# Crystals that contain selenium: effective hole mass, effective electron mass and density

For 19 crystals that contain selenium, the effective hole mass, effective electron mass and density were calculated with r2SCAN+D4, using the unnamed code. The results are collected in the table that follows.

```
crystal             hole mass (mₑ)  electron mass (mₑ)  density (g/cm³)
H8SeC13 (P2/c)                4.52                2.38              1.7
H3SeC4 (P2_1/c)               2.39                2.33              2.2
Cu8SeO3 (F-43m)               0.48                0.67              5.9
MgSbSe3 (R-3)                 0.97                0.52              4.7
Al2TeSe (P-6m2)               0.45                0.48              3.8
Mg6Se5S (P-62m)               0.50                0.38              4.0
Mg5SeS4 (R3m)                 0.75                0.27              2.4
MgAlGaSe4 (I-4)               0.68                0.24              4.1
Mg5ZnSe6 (R3)                 0.56                0.21              3.6
Mg4ZnCdSe6 (P3m1)             0.54                0.19              4.0
Zn2Cd2SeS3 (R3m)              0.37                0.16              4.8
In2SeS (P-3m1)                0.30                0.15              5.0
Ga3InSe4 (P2_1/m)             0.30                0.14              5.1
In4TeSe2S (Pm)                0.28                0.14              5.2
Cd5SeS4 (R3m)                 0.40                0.14              5.0
Zn4Cd4TeSe3S4 (Pm)            0.33                0.14              5.1
GaInSe2 (P6_3mc)              0.27                0.13              5.2
Ga2AgAsSe2 (I-4m2)            0.15                0.06              5.6
ZnHgSe2 (Pna2_1)              0.16                0.05              6.9
```

Where the density is higher, the effective hole mass is generally smaller. The trend fails for Cu8SeO3 against In2SeS: Cu8SeO3 leads in density (5.9 g/cm³ against 5.0 g/cm³), but its effective hole mass is larger (0.48 mₑ against 0.30 mₑ).

Not every crystal in this list is known to be obtainable, and calculations of this sort cannot decide the question. A few exist only on paper.